For 11 films with (100) faces, the ionisation energy and surface energy were calculated in VASP 6.6.1 with PBEsol. The results are tabulated here.

\begin{tabular}{lrrrr}
\hline
crystal & crystal structure & film & ionisation energy (eV) & surface energy (J/m²) \\
\hline
In3SbP2(100) & Imm2 & 8.6 Å & 4.990 & 0.5 \\
Al2Ga3Sb5(100) & Imm2 & 4.3 Å & 4.952 & 0.5 \\
TaPO5(100) & P4/nmm & 12.9 Å & 7.825 & 1.3 \\
SnO2(100) & Pbcn & 9.5 Å & 7.971 & 1.7 \\
NbNO(100) & I4\_1md & 7.8 Å & 6.410 & 0.8 \\
Mg3Se2S(100) & I-4m2 & 6.2 Å & 5.886 & 0.6 \\
Ga3In2Sb5(100) & Imm2 & 6.7 Å & 4.671 & 0.5 \\
MgF2(100) & rutile & 13.9 Å & 9.516 & 0.8 \\
TaNO(100) & P2\_1/c & 9.8 Å & 6.869 & 1.4 \\
Li2CN2(100) & I4/mmm & 3.7 Å & 4.952 & 0.4 \\
LiSiNO(100) & Pca2\_1 & 10.4 Å & 6.042 & 1.7 \\
\hline
\end{tabular}

In most cases, the ionisation energy is higher where the surface energy is higher. Compare LiSiNO(100) and MgF2(100): surface energy 1.7 J/m² against 0.8 J/m², ionisation energy 6.042 eV against 9.516 eV. Despite the higher surface energy, LiSiNO(100) has the lower ionisation energy.